### Films with (001) faces: electron affinity and ionisation energy

The table below holds electron affinity and ionisation energy for 8 films with (001) faces. All values were calculated with PBE+D3 using GPAW. Input structures: relaxed with PBE.

| crystal | crystal structure | film | electron affinity (eV) | ionisation energy (eV) |
|---|---|---|---|---|
| ZnSn2O5(001) | Cmcm | 10.4 Å | 5.9 | 6.567 |
| CuP2(001) | P2_1/c | 13.9 Å | 5.1 | 5.254 |
| ZnO(001) | rock salt | 13.0 Å | 4.5 | 5.202 |
| SiO2(001) | – | 7 Å, O at the surface | 4.5 | 8.082 |
| Si2SeO3(001) | – | 7 Å, Se at the surface | 4.0 | 6.440 |
| RbF(001) | rock salt | 17.2 Å | 0.8 | 5.681 |
| AgCl(001) | rock salt | 8.4 Å | 4.4 | 5.579 |
| Si2SO3(001) | – | 7 Å, S at the surface | 4.2 | 7.058 |

No clear relation between ionisation energy and electron affinity in this table. RbF(001) and AgCl(001): nearly equal ionisation energy (5.681 eV, 5.579 eV), clearly different electron affinity (0.8 eV, 4.4 eV). Of all entries, ZnSn2O5(001) has the largest electron affinity and RbF(001) the smallest (5.9 eV and 0.8 eV).